Calculated outward shift of the neighbours and maximum shift of a host atom of point defects in crystals that contain titanium

The table lists the outward shift of the neighbours and maximum shift of a host atom of 13 point defects in crystals that contain titanium. All values were calculated with PBEsol in Quantum ESPRESSO 7.5.

```
crystal   crystal structure                                                                 defect  mean outward shift of neighbours (Å)  max. shift of a host atom (Å)
TiSi5C6                P3m1                       Si-on-C antisite (site 3 of 6), cell of 48 atoms                                 0.238                          1.949
Ti2BrN2F                  –                      Ti vacancy (4-fold site), sheet, cell of 23 atoms                                 0.090                          0.992
Ti3N2O3                Cmcm                              O vacancy (3-fold site), cell of 47 atoms                                 0.251                          0.315
Ti2Ni          antifluorite                                    Ni-on-Ti antisite, cell of 24 atoms                                 0.109                          0.223
ZrTi3N4               Pm-3m                             N vacancy (next to 6 Ti), cell of 31 atoms                                 0.146                          0.146
TiNiSi2              P4/mmm                                           Ti vacancy, cell of 31 atoms                                -0.117                          0.125
ZrTiN2                 R-3m                                           Ti vacancy, cell of 27 atoms                                 0.108                          0.116
BaTiO3                 Amm2  Ba vacancy, −2.4% biaxial strain in the (001) plane, cell of 29 atoms                                 0.031                          0.101
Ti3Al              P6_3/mmc                                    Al-on-Ti antisite, cell of 24 atoms                                -0.001                          0.062
TiPd3            Cu3Au type                                    Ti-on-Pd antisite, cell of 32 atoms                                 0.006                          0.046
Ti4Si7Ge                 C2                      Ge-on-Si antisite (site 4 of 5), cell of 24 atoms                                 0.024                          0.044
Ti2NiMo             Heusler                                    Ti-on-Mo antisite, cell of 32 atoms                                 0.031                          0.031
Ti3Au                 Pm-3n                                           Au vacancy, cell of 31 atoms                                 0.022                          0.024
```

At 1.949 Å, the maximum shift of a host atom of the Si-on-C antisite in TiSi5C6 is the largest in the set. The maximum shift of a host atom of the Au vacancy in Ti3Au is the smallest, at 0.024 Å. Where the outward shift of the neighbours is larger, the maximum shift of a host atom is usually larger too. Compare the Ti-on-Mo antisite in Ti2NiMo and the Ti vacancy in TiNiSi2. The outward shift of the neighbours is 0.031 Å for the Ti-on-Mo antisite in Ti2NiMo and -0.117 Å for the Ti vacancy in TiNiSi2. The maximum shift of a host atom of the Ti-on-Mo antisite in Ti2NiMo, 0.031 Å, is nevertheless smaller than that of the Ti vacancy in TiNiSi2, 0.125 Å. Averaged over the 3 crystals that contain silicon, the maximum shift of a host atom is 0.706 Å. The other crystals average 0.206 Å.